### Table of crystals of the CsCl type with Poisson's ratio, bulk modulus and shear modulus

Below are 13 crystals of the CsCl type. The columns give their Poisson's ratio, bulk modulus and shear modulus. These values come from PBEsol calculations in Quantum ESPRESSO. Unlike the other values, the mean atomic mass is not computed. It comes from the formula alone.

```json
[
  {"crystal": "CrMo", "Poisson's ratio": 0.31, "bulk modulus (GPa)": 278.03, "mean atomic mass (u)": 74.0, "shear modulus (GPa)": 120.0},
  {"crystal": "FeRh", "Poisson's ratio": 0.32, "bulk modulus (GPa)": 226.28, "mean atomic mass (u)": 79.4, "shear modulus (GPa)": 90.2},
  {"crystal": "HfBe", "Poisson's ratio": 0.26, "bulk modulus (GPa)": 128.61, "mean atomic mass (u)": 93.8, "shear modulus (GPa)": 73.4},
  {"crystal": "ScNi", "Poisson's ratio": 0.32, "bulk modulus (GPa)": 120.60, "mean atomic mass (u)": 51.8, "shear modulus (GPa)": 50.6},
  {"crystal": "ScZn", "Poisson's ratio": 0.26, "bulk modulus (GPa)": 85.38, "mean atomic mass (u)": 55.2, "shear modulus (GPa)": 48.2},
  {"crystal": "ScPt", "Poisson's ratio": 0.37, "bulk modulus (GPa)": 151.67, "mean atomic mass (u)": 120.0, "shear modulus (GPa)": 44.7},
  {"crystal": "ScAl", "Poisson's ratio": 0.27, "bulk modulus (GPa)": 81.31, "mean atomic mass (u)": 36.0, "shear modulus (GPa)": 44.4},
  {"crystal": "YRh", "Poisson's ratio": 0.36, "bulk modulus (GPa)": 122.21, "mean atomic mass (u)": 95.9, "shear modulus (GPa)": 37.4},
  {"crystal": "LaIn", "Poisson's ratio": 0.32, "bulk modulus (GPa)": 54.42, "mean atomic mass (u)": 126.9, "shear modulus (GPa)": 21.7},
  {"crystal": "LiSc", "Poisson's ratio": 0.27, "bulk modulus (GPa)": 37.73, "mean atomic mass (u)": 25.9, "shear modulus (GPa)": 20.5},
  {"crystal": "BaSr", "Poisson's ratio": 0.26, "bulk modulus (GPa)": 10.58, "mean atomic mass (u)": 112.5, "shear modulus (GPa)": 6.1},
  {"crystal": "TlAg", "Poisson's ratio": 0.48, "bulk modulus (GPa)": 59.00, "mean atomic mass (u)": 156.1, "shear modulus (GPa)": 2.8},
  {"crystal": "TlHg", "Poisson's ratio": 0.47, "bulk modulus (GPa)": 37.75, "mean atomic mass (u)": 202.5, "shear modulus (GPa)": 2.5}
]
```

The shear modulus ranges from 2.5 GPa to 120.0 GPa. The low end is TlHg. The high end is CrMo. The shear modulus mostly grows with the bulk modulus. A few crystals may break this pattern. An exception: ScPt has a bulk modulus of 151.67 GPa, above the 120.60 GPa of ScNi. Its shear modulus, 44.7 GPa, is lower than the 50.6 GPa of ScNi.